## Crystals that contain titanium: band gaps

Below are the calculated band gaps of 17 crystals that contain titanium. The calculations used PBE+U as implemented in SIESTA 5.4.2. Before these calculations, all structures were relaxed with PBE. The mean atomic mass in the table comes from the formula of each crystal rather than from the calculations.

```
crystal              mean atomic mass (u)  band gap (eV)
Ba3Ti2SnO9 (P4/mmm)                  51.4           1.91
TiO2 (Pbcn)                          26.6           2.85
BaSrTi2O6 (P4/mmm)                   41.7           2.10
Mg2TiSnO6 (P4/mmm)                   31.1           0.92
TiO2 (Pbca)                          26.6           2.67
Hf2TiO6 (Immm)                       55.6           2.10
Sr4Zr3TiO12 (Im-3m)                  43.2           2.81
Sr4ZrTi3O12 (Im-3m)                  38.9           2.30
Ti2MnCdO6 (R3)                       35.9           2.44
TiO2 (fluorite)                      26.6           1.81
TiZnO3 (Pna2_1)                      32.2           3.20
ZrTiO4 (Pmn2_1)                      33.8           3.44
Zr2TiSnO8 (I-42m)                    39.8           2.15
TiO2 (I4_1/amd)                      26.6           2.49
Zr3TiS8 (Amm2)                       48.2           0.71
ZrHf2TiO8 (P-42m)                    52.0           3.71
BaSrTi2O6 (Fm-3m)                    41.7           2.12
```

No clear connection between mean atomic mass and band gap can be seen among these crystals. Among these crystals, ZrHf2TiO8 has the largest band gap, 3.71 eV, and Zr3TiS8 has the smallest, 0.71 eV.